Results for iridium-doped crystals: substitution energy, change in volume per atom and distance to the site's neighbours

With MACE, the substitution energy, change in volume per atom and distance to the site's neighbours were computed at the MACE-MPA-0 level for 14 iridium-doped crystals, which are collected in the following table.

```
crystal,crystal structure,defect,substitution energy (eV),change in volume (%),mean distance to neighbours (Å)
Al,Immm,"Ir-doped, cell of 48 atoms",-1.7,-1.3,2.79
AlCu,R-3m,"Ir-doped, cell of 32 atoms",-1.2,-1.0,2.67
Al6CoRh2Ru3,Cmmm,"Ir-doped, cell of 48 atoms",-1.0,0.5,2.62
TaCo2,cubic Laves,"Ir-doped, cell of 24 atoms",-0.5,1.6,2.46
TaAlCo2,Heusler,"Ir-doped, cell of 32 atoms",-0.4,1.2,2.63
CoNiSi4,R-3m,"Ir-doped, cell of 24 atoms",-0.2,2.1,2.45
CaPdBr6,R-3,"Ir-doped, cell of 32 atoms",-0.2,-0.8,2.50
Rh,fcc,"Ir-doped, cell of 27 atoms",-0.1,0.0,2.71
CoSi2,fluorite,"Ir-doped, cell of 24 atoms",0.2,2.2,2.45
CoNi,WC type,"Ir-doped, cell of 36 atoms",0.2,1.2,2.54
InP,zinc blende,"Ir-doped, cell of 32 atoms",0.6,-2.4,2.31
WSi2,I4/mmm,"Ir-doped, cell of 27 atoms",1.1,0.4,2.63
InGaZnO4,R3m,"Ir-doped, cell of 49 atoms",3.0,-0.9,2.08
SrTiO3,I4/mcm,"Ir-doped, cell of 40 atoms",7.7,0.6,2.01
```

Crystals with a larger distance to the site's neighbours tend to have a lower substitution energy. Against this tendency, the substitution energy of Ir-doped WSi2 (1.1 eV) is higher than that of Ir-doped CoNiSi4 (−0.2 eV), even though the distance to the site's neighbours of Ir-doped WSi2 (2.63 Å) is larger than that of Ir-doped CoNiSi4 (2.45 Å). A further exception is found for Ir-doped Rh and Ir-doped Al6CoRh2Ru3: the distance to the site's neighbours of Ir-doped Rh is larger (2.71 Å against 2.62 Å), yet its substitution energy is higher (−0.1 eV against −1.0 eV). When the table is divided into the 4 crystals that contain aluminium and the rest, mean values of the substitution energy of −1.1 eV and 1.2 eV are found. Among the listed crystals, the substitution energy of Ir-doped SrTiO3 is highest and that of Ir-doped Al is lowest, with 7.7 eV and −1.7 eV respectively. Neutral defects are considered, with energies referenced to the pure elements for the atoms exchanged.